Below are 18 crystals of the CsCl type. For each one, the table shows the Young's modulus, bulk modulus and density of states near the Fermi level that come out of our PBE calculations in Quantum ESPRESSO 7.5.

```json
[
  {"crystal": "NaPb", "Young's modulus (GPa)": 22, "bulk modulus (GPa)": 23.42, "DOS within 0.2 eV of the Fermi level (states/eV per atom)": 0.455},
  {"crystal": "LiPb", "Young's modulus (GPa)": 34, "bulk modulus (GPa)": 31.88, "DOS within 0.2 eV of the Fermi level (states/eV per atom)": 0.354},
  {"crystal": "LaHg", "Young's modulus (GPa)": 43, "bulk modulus (GPa)": 50.47, "DOS within 0.2 eV of the Fermi level (states/eV per atom)": 1.431},
  {"crystal": "AgPb", "Young's modulus (GPa)": 21, "bulk modulus (GPa)": 53.93, "DOS within 0.2 eV of the Fermi level (states/eV per atom)": 0.372},
  {"crystal": "CaPd", "Young's modulus (GPa)": 56, "bulk modulus (GPa)": 56.07, "DOS within 0.2 eV of the Fermi level (states/eV per atom)": 0.406},
  {"crystal": "YZn", "Young's modulus (GPa)": 85, "bulk modulus (GPa)": 61.53, "DOS within 0.2 eV of the Fermi level (states/eV per atom)": 1.125},
  {"crystal": "YHg", "Young's modulus (GPa)": 72, "bulk modulus (GPa)": 66.06, "DOS within 0.2 eV of the Fermi level (states/eV per atom)": 1.046},
  {"crystal": "YAu", "Young's modulus (GPa)": 87, "bulk modulus (GPa)": 85.46, "DOS within 0.2 eV of the Fermi level (states/eV per atom)": 0.605},
  {"crystal": "MgRh", "Young's modulus (GPa)": 150, "bulk modulus (GPa)": 117.18, "DOS within 0.2 eV of the Fermi level (states/eV per atom)": 0.628},
  {"crystal": "ZnCu", "Young's modulus (GPa)": 90, "bulk modulus (GPa)": 118.44, "DOS within 0.2 eV of the Fermi level (states/eV per atom)": 0.252},
  {"crystal": "NbV", "Young's modulus (GPa)": 63, "bulk modulus (GPa)": 172.58, "DOS within 0.2 eV of the Fermi level (states/eV per atom)": 1.874},
  {"crystal": "ZrRu", "Young's modulus (GPa)": 209, "bulk modulus (GPa)": 183.15, "DOS within 0.2 eV of the Fermi level (states/eV per atom)": 0.314},
  {"crystal": "MnRh", "Young's modulus (GPa)": 225, "bulk modulus (GPa)": 185.52, "DOS within 0.2 eV of the Fermi level (states/eV per atom)": 0.797},
  {"crystal": "AuPt", "Young's modulus (GPa)": 84, "bulk modulus (GPa)": 189.12, "DOS within 0.2 eV of the Fermi level (states/eV per atom)": 0.757},
  {"crystal": "HfRu", "Young's modulus (GPa)": 252, "bulk modulus (GPa)": 197.25, "DOS within 0.2 eV of the Fermi level (states/eV per atom)": 0.214},
  {"crystal": "AlRu", "Young's modulus (GPa)": 275, "bulk modulus (GPa)": 204.61, "DOS within 0.2 eV of the Fermi level (states/eV per atom)": 0.814},
  {"crystal": "TiRu", "Young's modulus (GPa)": 278, "bulk modulus (GPa)": 215.06, "DOS within 0.2 eV of the Fermi level (states/eV per atom)": 0.256},
  {"crystal": "NbMo", "Young's modulus (GPa)": 215, "bulk modulus (GPa)": 217.42, "DOS within 0.2 eV of the Fermi level (states/eV per atom)": 0.595}
]
```

If we compare any two crystals, the one with the higher Young's modulus most often has the higher bulk modulus as well. Take MgRh and AuPt. The Young's modulus of MgRh is higher, 150 GPa against 84 GPa, but its bulk modulus, 117.18 GPa, is lower than that of AuPt, 189.12 GPa. Another pair that doesn't fit is YZn and NbV. If you put their numbers side by side, the Young's modulus is 85 GPa for YZn and 63 GPa for NbV, so YZn has the higher Young's modulus. The bulk modulus, though, is 61.53 GPa for YZn and 172.58 GPa for NbV, which makes it lower for YZn. Averaging the Young's modulus over the 4 crystals that contain ruthenium gives 254 GPa. Over the remaining crystals it gives 89 GPa. We change a single element down the group, and the Young's modulus follows no single direction: TiRu 278 GPa, ZrRu 209 GPa, HfRu 252 GPa.